**Computed density of states near the Fermi level and Fermi velocity of some crystals that contain aluminium**

Calculations with LDA in VASP 6.6.1 give the density of states near the Fermi level and Fermi velocity of the 12 crystals that contain aluminium collected in the table. The crystal structures had been relaxed beforehand with another method, PBE. Note the difference in kind: the mean atomic mass comes from the formula, not from the calculations.

<table>
<tr><th>crystal</th><th>DOS within 0.2 eV of the Fermi level (states/eV per atom)</th><th>mean atomic mass (u)</th><th>mean Fermi velocity (×10⁵ m/s)</th></tr>
<tr><td>AlFe3 (Fm-3m)</td><td>0.98</td><td>48.63</td><td>2.2</td></tr>
<tr><td>AlGaCo2 (P4/mmm)</td><td>0.55</td><td>53.64</td><td>2.5</td></tr>
<tr><td>Cr2Al (I4/mmm)</td><td>0.90</td><td>43.66</td><td>2.6</td></tr>
<tr><td>TiAlNi2 (Heusler)</td><td>0.88</td><td>48.06</td><td>3.0</td></tr>
<tr><td>Ti2AlGa (Pmmm)</td><td>0.86</td><td>48.11</td><td>3.1</td></tr>
<tr><td>Al2CoNi (P4/mmm)</td><td>0.66</td><td>42.90</td><td>3.5</td></tr>
<tr><td>Ta2AlCu (Pmmm)</td><td>0.54</td><td>113.11</td><td>3.8</td></tr>
<tr><td>Al3Co (P4/mmm)</td><td>0.46</td><td>34.97</td><td>5.7</td></tr>
<tr><td>Al2AsP (R-3m)</td><td>0.33</td><td>39.96</td><td>7.1</td></tr>
<tr><td>Al2NiCu (P4/mmm)</td><td>0.22</td><td>44.05</td><td>9.4</td></tr>
<tr><td>AlCu (R-3m)</td><td>0.33</td><td>45.26</td><td>9.6</td></tr>
<tr><td>Al3In (I4/mmm)</td><td>0.42</td><td>48.94</td><td>14.1</td></tr>
</table>

On the whole, the density of states near the Fermi level is lower where the Fermi velocity is higher, though the tendency is not without exceptions. Not every pair fits, however. For TiAlNi2 and AlGaCo2 the Fermi velocity is 3.0 ×10⁵ m/s and 2.5 ×10⁵ m/s, and the density of states near the Fermi level is 0.88 states/eV per atom and 0.55 states/eV per atom, so the higher Fermi velocity here goes with the higher density of states near the Fermi level. Al3In and Al2NiCu also run against the tendency. Although the Fermi velocity of Al3In is higher (14.1 ×10⁵ m/s, compared with 9.4 ×10⁵ m/s for Al2NiCu), its density of states near the Fermi level is higher, at 0.42 states/eV per atom as opposed to 0.22 states/eV per atom. Of all the crystals listed, Al3In has the highest Fermi velocity (14.1 ×10⁵ m/s) and AlFe3 the lowest (2.2 ×10⁵ m/s).